# Maximum gap near the Fermi level and maximum atomic spin moment across gallium vacancies

Below are 7 gallium vacancies. The maximum gap near the Fermi level and maximum atomic spin moment in the table come from LDA calculations run in SIESTA. Before these calculations, the structures had been relaxed with PBEsol.

\begin{tabular}{lrrrr}
\hline
crystal & crystal structure & defect & max. gap near the Fermi level (eV) & max. spin moment of an atom (μB) \\
\hline
Ga2CdO4 & spinel & Ga vacancy, cell of 27 atoms & 1.37 & 0.406 \\
Al3GaO6 & R3 & Ga vacancy, cell of 39 atoms & 4.55 & 0.422 \\
BaCaGa4O8 & Imm2 & Ga vacancy, cell of 27 atoms & 2.78 & 0.621 \\
Al2Ga5InN8 & I-4m2 & Ga vacancy (site 1 of 2), cell of 31 atoms & 1.51 & 0.430 \\
AlGaO3 & R-3 & Ga vacancy, cell of 39 atoms & 3.85 & 0.415 \\
InGaZnO4 & R3m & Ga vacancy, cell of 27 atoms & 1.44 & 0.478 \\
AlGa2InO6 & Cm & Ga vacancy (site 2 of 2), cell of 29 atoms & 1.98 & 0.617 \\
\hline
\end{tabular}

I could not find a consistent link between the maximum gap near the Fermi level and the maximum atomic spin moment in these data.